**The maximum zone-centre phonon frequency without LO shift and shear modulus of crystals that contain oxygen**

The table below gives the maximum zone-centre phonon frequency without LO shift and shear modulus of 8 crystals that contain oxygen, calculated with PBE+D3(BJ) in VASP.

```
crystal	max. phonon at Γ, no LO shift (cm⁻¹)	shear modulus (GPa)
AlHO2 (Pnma)	2814.3	119.53
AlInO3 (R3m)	644.0	87.72
AlOF (Pmmn)	825.6	56.35
ScGaO3 (P3m1)	709.4	52.34
AlClO (Pmmn)	794.3	34.40
TlSbO2 (P4mm)	448.9	25.26
Bi2IBrO2 (P4mm)	441.3	23.57
MgPbO2 (P4mm)	551.7	17.56
```

As a rule, the crystals with a higher maximum zone-centre phonon frequency without LO shift also have a higher shear modulus, though the rule is not strict. AlClO and AlInO3 run against this: AlClO has the higher maximum zone-centre phonon frequency without LO shift (794.3 cm⁻¹ against 644.0 cm⁻¹), yet its shear modulus is lower (34.40 GPa against 87.72 GPa). The shear modulus runs from 17.56 GPa for MgPbO2 up to 119.53 GPa for AlHO2.